This page collects calculated elastic constant C13, elastic constant C11, minimum optical phonon frequency and density for 7 crystals that contain copper. The calculations used PET-OMat-S in UPET.

| crystal | C13 (GPa) | C11 (GPa) | min. optical phonon at Γ (cm⁻¹) | density (g/cm³) |
|---|---|---|---|---|
| Ni4CuAgSn2 (R3m) | 97 | 201.8 | 39.19 | 9.4 |
| FeCuGe2O6 (R3) | 85 | 270.7 | 92.76 | 5.8 |
| Ti3Cu2Mo (P-3m1) | 93 | 204.2 | 93.83 | 6.8 |
| RbGaCuN2 (P-4m2) | 31 | 86.5 | 43.73 | 4.6 |
| Co2NiCu (I4/mmm) | 143 | 233.8 | 180.29 | 9.0 |
| Cu2SnAsP (P4mm) | 44 | 78.6 | 53.94 | 5.8 |
| AlCu5AgSn (R3m) | 79 | 182.2 | 51.90 | 8.2 |

The elastic constant C11 ranges from 78.6 GPa for Cu2SnAsP to 270.7 GPa for FeCuGe2O6. A higher elastic constant C11 mostly goes with a higher elastic constant C13 here. Compare FeCuGe2O6 (elastic constant C11 270.7 GPa, elastic constant C13 85 GPa) with Ni4CuAgSn2 (elastic constant C11 201.8 GPa, elastic constant C13 97 GPa). Here the crystal with the higher elastic constant C11 has the lower elastic constant C13.